The substitution energy and maximum gap near the Fermi level of nitrogen-doped crystals

Each row of the table is one of 12 nitrogen-doped crystals. The substitution energy and maximum gap near the Fermi level are given for each. The calculations used r2SCAN+D3(BJ) and were run in the unnamed code.

| crystal | crystal structure | defect | substitution energy (eV) | max. gap near the Fermi level (eV) |
|---|---|---|---|---|
| Sr2ZrHfO6 | I4/m | N-doped, cell of 30 atoms | 5.78 | 3.2 |
| Ba2ScTaO6 | P4/mmm | N-doped, cell of 40 atoms | 5.71 | 1.4 |
| SrTiO3 | I4/mcm | N-doped, cell of 40 atoms | 5.58 | 1.6 |
| NaLiNb2O6 | R3 | N-doped, cell of 40 atoms | 5.34 | 1.5 |
| InGaZnO4 | R3m | N-doped, cell of 28 atoms | 5.33 | 1.4 |
| MgTa2O6 | Pmn2_1 | N-doped, cell of 36 atoms | 5.27 | 1.5 |
| Ga2O3 | C2/m | N-doped, cell of 30 atoms | 4.62 | 2.1 |
| CdSn2O3 | C2/m | N-doped, cell of 36 atoms | 3.64 | 0.6 |
| HgO | Pnma | N-doped, cell of 32 atoms | 3.55 | 1.3 |
| TiS3 | P2_1/m | N-doped, cell of 32 atoms | 2.73 | 0.4 |
| BiSb3Te5Se | R3m | N-doped, cell of 40 atoms | 2.61 | 0.5 |
| Cu2GeSe2S | Cmc2_1 | N-doped, cell of 36 atoms | 1.38 | 0.4 |

Now compare substitution energy and maximum gap near the Fermi level. Crystals with a higher substitution energy mostly have a larger maximum gap near the Fermi level as well. This is a tendency, not a strict rule. Not every pair follows the trend. For N-doped Ba2ScTaO6 the substitution energy is 5.71 eV and the maximum gap near the Fermi level is 1.4 eV. For N-doped Ga2O3 they are 4.62 eV and 2.1 eV. So N-doped Ba2ScTaO6 has the higher substitution energy, but its maximum gap near the Fermi level is smaller. A similar substitution energy does not mean a similar maximum gap near the Fermi level. N-doped Sr2ZrHfO6 and N-doped Ba2ScTaO6 show this. The substitution energy is 5.78 eV against 5.71 eV, but the maximum gap near the Fermi level is 3.2 eV against 1.4 eV. Split the table in two. The 9 crystals that contain oxygen have a mean substitution energy of 4.98 eV. The others have a mean of 2.24 eV. Start with the extremes. N-doped Sr2ZrHfO6 has the highest substitution energy in the table, at 5.78 eV. N-doped Cu2GeSe2S has the lowest, at 1.38 eV.